The numbers in this table are calculated, not measured: density and volume per atom for 8 crystals of space group R3m that contain iridium, from PET-OMat-S runs in UPET 0.3.1. The mean atomic mass doesn't depend on the calculations at all. It follows from the formula.

```
crystal     mean atomic mass (u)  density (g/cm³)  volume per atom (Å³)
LaCe2Ir9                   179.1           16.235                 18.32
V2Ir9W                     168.0           19.492                 14.31
Sc3HfIr8                   154.3           15.162                 16.89
MgIrSb2                    115.0            6.421                 29.74
Al2Cd4AgIr                 100.5            8.134                 20.51
MgIrAs2                     91.6            6.358                 23.92
ZnIrP2                      79.9            6.889                 19.26
MgIrP2                      69.6            5.516                 20.96
```

MgIrSb2 comes out with the largest volume per atom, 29.74 Å³. The smallest volume per atom belongs to V2Ir9W, at 14.31 Å³. In most cases the crystal with the higher density has the smaller volume per atom.

Not every pair follows it. For MgIrSb2 the density is 6.421 g/cm³ and for MgIrP2 it is 5.516 g/cm³, but the volume per atom of MgIrSb2 (29.74 Å³) is larger than that of MgIrP2 (20.96 Å³). The higher density of MgIrSb2 comes from heavier atoms: 115.0 u on average for MgIrSb2, 69.6 u for MgIrP2. That outweighs its larger volume per atom, since density is mean atomic mass over volume per atom. The 3 crystals that contain magnesium have a mean volume per atom of 24.87 Å³. For the others the mean is 17.86 Å³.